Crystals that contain gallium: volume per atom, elastic constant C44 and minimum optical phonon frequency

For 17 crystals that contain gallium the table gives volume per atom, elastic constant C44 and minimum optical phonon frequency, each value calculated at the PET-OMat-S+D3(BJ) level with UPET.

```
crystal,volume per atom (Å³),C44 (GPa),min. optical phonon at Γ (cm⁻¹)
AlGa2In3N6 (P3m1),13.40,58,51.4
AlGa4As3P2 (R3m),21.78,37,44.3
Al2Ga2InSb5 (R3m),30.15,23,27.6
YScGa2N4 (I-4),13.65,74,175.5
Ga5InAs6 (P3m1),23.87,29,31.5
GaN (wurtzite),11.51,100,143.1
GaInS2 (P6_3mc),23.83,8,22.1
Ga5InBi3As3 (P3m1),28.49,20,20.0
ScGaCl6 (R3),24.55,4,84.7
Al3Ga5Se8 (P3m1),24.48,8,12.8
Ga2CdSiAs4 (I-42m),23.43,44,47.5
Ga2TeS (R3m),25.72,7,53.8
Ga4In4Se5S3 (P3m1),25.73,9,12.1
AlGa2SbAs2 (I-4m2),24.75,46,56.6
Ga5AsP4 (I-4),20.68,62,101.5
Ga5InP6 (P3m1),21.07,36,40.6
Ga5InSb6 (P3m1),29.86,22,24.8
```

On the whole, the higher the elastic constant C44, the smaller the volume per atom, as a rule rather than without fail. The tendency does not hold for every pair. Al2Ga2InSb5 has the higher elastic constant C44 (23 GPa against 4 GPa for ScGaCl6), yet its volume per atom of 30.15 Å³ is larger than that of ScGaCl6, at 24.55 Å³.